This table holds volume per atom and density for 16 crystals of space group P3m1. The calculations used PBE+D3(BJ) as implemented in GPAW.

| crystal | volume per atom (Å³) | density (g/cm³) |
|---|---|---|
| TiAlO3 | 10.769 | 3.788 |
| ZrPt2SeS5 | 19.270 | 6.900 |
| WMo3Te4Se4 | 21.782 | 8.246 |
| TiWSe3S | 19.686 | 7.039 |
| TiSnTeSeS2 | 23.052 | 5.250 |
| MoTeS | 20.367 | 6.947 |
| Bi2SbSe3 | 28.270 | 7.603 |
| ZrReMo2S8 | 18.213 | 5.514 |
| Sn3Se4S2 | 24.434 | 5.559 |
| Ga7InS8 | 22.212 | 4.015 |
| HfWSe3S | 21.146 | 8.262 |
| BeHg2Te3 | 30.333 | 7.235 |
| Al5Ga3Te2Se3S3 | 24.690 | 3.919 |
| AlBP2 | 14.057 | 2.946 |
| Pt2Re2SeS7 | 17.873 | 8.253 |
| ZrWSe3S | 21.236 | 7.090 |

In this set, the volume per atom does not follow the density in any clear way. Density equals mean atomic mass over volume per atom. In units of u and Å³, a factor of 1.6605 gives g/cm³. The density goes up with each step down the group. The values are TiWSe3S 7.039 g/cm³, ZrWSe3S 7.090 g/cm³, HfWSe3S 8.262 g/cm³. The density is highest for HfWSe3S, with 8.262 g/cm³, and lowest for AlBP2, with 2.946 g/cm³. Crystals that contain aluminium (3 of them) average 3.551 g/cm³ in density, the rest 6.763 g/cm³.